A table of densities of states near the Fermi level for crystals that contain tantalum

The following table collects densities of states near the Fermi level for 12 crystals that contain tantalum. These are calculated values, obtained with r2SCAN using GPAW. These calculations start from structures that had been relaxed with rev-vdW-DF2, not with the method used for the values themselves. The column with the mean atomic mass is not calculated. Its values follow from the formula of each crystal.

| crystal | structure | mean atomic mass (u) | DOS within 0.2 eV of the Fermi level (states/eV per atom) |
|---|---|---|---|
| Ta2Te | P4/nmm | 163.17 | 0.646 |
| TaWTe4 | P-6m2 | 145.86 | 0.482 |
| TaWTe2Se2 | P3m1 | 129.66 | 0.478 |
| TaNbTe2Se2 | P-6m2 | 114.50 | 0.981 |
| TaWSe4 | P-6m2 | 113.45 | 0.409 |
| TaMoTe2SeS | P3m1 | 107.19 | 0.516 |
| TaWSe3S | P3m1 | 105.63 | 0.426 |
| TaMoSe4 | P-6m2 | 98.80 | 0.409 |
| TaMoSe2S2 | P-6m2 | 83.16 | 0.466 |
| TaMoS4 | Pm | 67.52 | 0.401 |
| TaMoS4 | P-6m2 | 67.52 | 0.377 |
| TaSiC2 | Pmm2 | 58.26 | 0.312 |

If we compare the mean atomic mass with the density of states near the Fermi level, we see a general tendency for a higher mean atomic mass to come with a higher density of states near the Fermi level. An exception is TaWSe4. Its mean atomic mass (113.45 u) is higher than that of TaMoSe2S2 (83.16 u), while its density of states near the Fermi level (0.409 states/eV per atom) is lower than that of TaMoSe2S2 (0.466 states/eV per atom). The density of states near the Fermi level of TaNbTe2Se2, 0.981 states/eV per atom, is the highest in the table, while that of TaSiC2, 0.312 states/eV per atom, is the lowest. Among the crystals, 5 contain tellurium. Their mean density of states near the Fermi level is 0.621 states/eV per atom, against 0.400 states/eV per atom for the other crystals. A similar mean atomic mass does not mean a similar density of states near the Fermi level. TaNbTe2Se2 (114.50 u) and TaWSe4 (113.45 u) show this, with densities of states near the Fermi level of 0.981 states/eV per atom and 0.409 states/eV per atom. Calculations of this kind do not tell us whether all of these crystals can actually be made, and some of them exist only on paper.